The table below lists the mean nearest-neighbour distance and band gap of 12 crystals of space group Amm2, calculated with HSE06 in VASP 6.6.1. The column for mean atomic mass is computed from the formula of each crystal and is independent of the method used.

```
crystal,mean atomic mass (u),mean nearest-neighbour distance (Å),band gap (eV)
Li8TiSnO8,19.45,1.9053,5.285
Li8GeSnO8,20.83,1.8828,5.118
Li8ZrSnO8,21.86,1.9470,5.042
B8SbAsP6,29.31,1.9739,1.722
Al3GaP4,34.32,2.3670,2.288
Al3InP4,39.96,2.3861,2.078
Mg4GaInAg2S8,47.12,2.4109,3.101
Ca8Bi3SbO2,78.67,2.7177,1.519
Ba3PbO4,85.40,2.5054,2.726
ZnCd3TeSe2S,90.03,2.5841,0.913
GaInCd4Ag2Se8,92.61,2.5650,1.302
ZnCd3Te3S,102.18,2.6565,0.874
```

At the two ends of the range in band gap are ZnCd3Te3S, with 0.874 eV, and Li8TiSnO8, with 5.285 eV. As a rule, the crystals whose mean atomic mass is higher are those whose band gap is smaller. The tendency is not without exceptions.

The tendency does not hold for Mg4GaInAg2S8 and B8SbAsP6: with 47.12 u the mean atomic mass of Mg4GaInAg2S8 is higher than the 29.31 u of B8SbAsP6, while the band gap of Mg4GaInAg2S8, 3.101 eV, is larger than that of B8SbAsP6, 1.722 eV. The comparison of Ba3PbO4 with Al3InP4 gives a further counterexample. Here Ba3PbO4 has the higher mean atomic mass (85.40 u versus 39.96 u), and its band gap, at 2.726 eV, is nevertheless larger than the value of 2.078 eV for Al3InP4. The mean band gap is 5.148 eV for the 3 crystals that contain tin and 1.836 eV for all other crystals in the table.